Crystals with the rock-salt structure: computed mean nearest-neighbour distances

The table lists the mean nearest-neighbour distances of 12 crystals with the rock-salt structure, which we calculate with vdW-DF3-opt2 in Quantum ESPRESSO. The mean atomic mass does not come from the calculations. It follows from the formula.

```
crystal,mean nearest-neighbour distance (Å),mean atomic mass (u)
AlP,2.53,29.0
ZrN,2.29,52.6
LaN,2.64,76.5
GaN,2.12,41.9
CdO,2.37,64.2
CdTe,3.03,120.0
SnSe,3.01,98.8
AlN,2.03,20.5
CuO,2.10,39.8
BP,2.17,20.9
ZnO,2.15,40.7
CaSe,2.94,59.5
```

The mean nearest-neighbour distance and the mean atomic mass tend to move together: where the mean nearest-neighbour distance is larger, the mean atomic mass is usually higher too. A comparison of AlP and GaN runs against this tendency. AlP has the larger mean nearest-neighbour distance of the two (2.53 Å against 2.12 Å), while its mean atomic mass (29.0 u) is lower than that of GaN (41.9 u). BP and CuO contradict the tendency too. The mean nearest-neighbour distance is 2.17 Å for BP and 2.10 Å for CuO, so BP has the larger mean nearest-neighbour distance, yet the mean atomic mass of BP, at 20.9 u, is lower than the value of 39.8 u for CuO.